### Formation energy, elastic constant C13 and elastic constant C12 across crystals that contain gold

The table lists 6 crystals that contain gold with their formation energy, elastic constant C13 and elastic constant C12. All values come from optPBE-vdW calculations run in VASP.

| crystal | formation energy (eV/atom) | C13 (GPa) | C12 (GPa) |
|---|---|---|---|
| InNi2Au (P4/mmm) | −0.0932 | 116.0 | 97.48 |
| InAuPd2 (P4/mmm) | −0.4089 | 111.1 | 99.38 |
| InCu2Au (P4/mmm) | −0.0259 | 97.7 | 78.86 |
| InAg2Au (P4/mmm) | −0.0807 | 70.0 | 85.20 |
| AlAuTe2 (I-42d) | −0.2940 | 40.7 | 39.99 |
| Zn2AlAuTe4 (I-42m) | −0.3816 | 36.4 | 35.83 |

Put the elastic constant C13 next to the elastic constant C12. Where the elastic constant C13 is higher, the elastic constant C12 is mostly higher as well. Not every pair follows this. For InNi2Au, the elastic constant C13 is 116.0 GPa, above the 111.1 GPa of InAuPd2. But the elastic constant C12 of InNi2Au is 97.48 GPa, which is lower than the 99.38 GPa of InAuPd2. In the table, InNi2Au has the highest elastic constant C13. That value is 116.0 GPa. At the other end sits Zn2AlAuTe4, with 36.4 GPa.